Minimum direct gaps across crystals that contain calcium

Let's look at 11 crystals that contain calcium. We use VASP with G0W0@PBEsol to calculate their minimum direct gaps, and the table sums them up. Before these calculations, we relax the crystal structures with a different method, r2SCAN. The formula alone fixes the mean atomic mass, so that column needs no calculation.

| crystal | minimum direct gap (eV) | mean atomic mass (u) |
|---|---|---|
| Ca2Si (antifluorite) | 1.2 | 36.1 |
| CaBe2As2 (P-3m1) | 2.4 | 41.6 |
| CaCu2SiSeS3 (Cm) | 2.5 | 46.3 |
| CaSe (rock salt) | 4.5 | 59.5 |
| CaSnO3 (cubic perovskite) | 4.6 | 41.4 |
| CaZrO3 (cubic perovskite) | 5.4 | 35.9 |
| CaCdC2O6 (R-3) | 6.8 | 27.3 |
| CsCaBr3 (cubic perovskite) | 6.9 | 82.5 |
| CaZnC2O6 (R-3) | 7.9 | 22.5 |
| RbCaF3 (cubic perovskite) | 10.3 | 36.5 |
| CsCaF3 (cubic perovskite) | 10.4 | 46.0 |

Sorting by minimum direct gap doesn't sort the crystals by mean atomic mass in any clear way. With 6.8 eV for CaCdC2O6 and 6.9 eV for CsCaBr3, the minimum direct gap barely differs, yet we get 27.3 u and 82.5 u for the mean atomic mass. The minimum direct gap runs from 1.2 eV for Ca2Si up to 10.4 eV for CsCaF3.